Computed distance to the site's neighbours, change in volume per atom and maximum gap near the Fermi level of point defects in crystals that contain germanium

Here we turn to 13 point defects in crystals that contain germanium. Their distance to the site's neighbours, change in volume per atom and maximum gap near the Fermi level, as listed in the table, come from calculations with PBEsol performed in Quantum ESPRESSO.

| crystal | crystal structure | defect | mean distance to neighbours (Å) | change in volume (%) | max. gap near the Fermi level (eV) |
|---|---|---|---|---|---|
| HfTi2GeO8 | P3 | 4.17% N | 1.95 | 0.7 | 2.618 |
| Hf2GeO6 | C222 | B-doped, cell of 36 atoms | 1.46 | -5.2 | 3.836 |
| Si3Ge3N8 | Pm | S-doped, cell of 28 atoms | 2.16 | 4.6 | 2.569 |
| TiSi2GeO8 | Immm | N-doped, cell of 36 atoms | 1.88 | 0.7 | 0.811 |
| GeC | zinc blende | Al-doped, cell of 32 atoms | 2.00 | 0.2 | 1.539 |
| Mg2TiGeO6 | R3 | Au-doped, cell of 40 atoms | 2.26 | 2.5 | 1.111 |
| SiGeN2O | Cm | P-doped, cell of 30 atoms | 2.21 | 2.6 | 1.834 |
| CdGeO3 | R-3 | 12.5% Sb | 2.37 | 2.8 | 1.406 |
| HfGe2SnO8 | I-4 | 12.5% F | 2.08 | 7.2 | 1.452 |
| GeSnO4 | Cmmm | Cl-doped, cell of 24 atoms | 2.42 | 7.3 | 0.357 |
| Sc2Ge2O7 | C2/m | Se-doped, cell of 33 atoms | 2.24 | 1.7 | 3.003 |
| Ge3N4 | I-43d | 16.7% In | 2.04 | 7.1 | 1.216 |
| TlAgGeF6 | F-43m | V-doped, cell of 36 atoms | 1.85 | 0.1 | 1.472 |

- The distance to the site's neighbours ranges from 1.46 Å for B-doped Hf2GeO6 to 2.42 Å for Cl-doped GeSnO4.
- Broadly speaking, change in volume per atom and distance to the site's neighbours move together: the crystals whose change in volume per atom is larger mostly show a larger distance to the site's neighbours.
- The tendency is not without exceptions. Thus HfGe2SnO8 with 12.5% F has a larger change in volume per atom than Au-doped Mg2TiGeO6 (7.2 % against 2.5 %), yet its distance to the site's neighbours is smaller: 2.08 Å compared with 2.26 Å.
- The 3 crystals that contain hafnium have a mean distance to the site's neighbours of 1.83 Å, compared with 2.14 Å for the rest.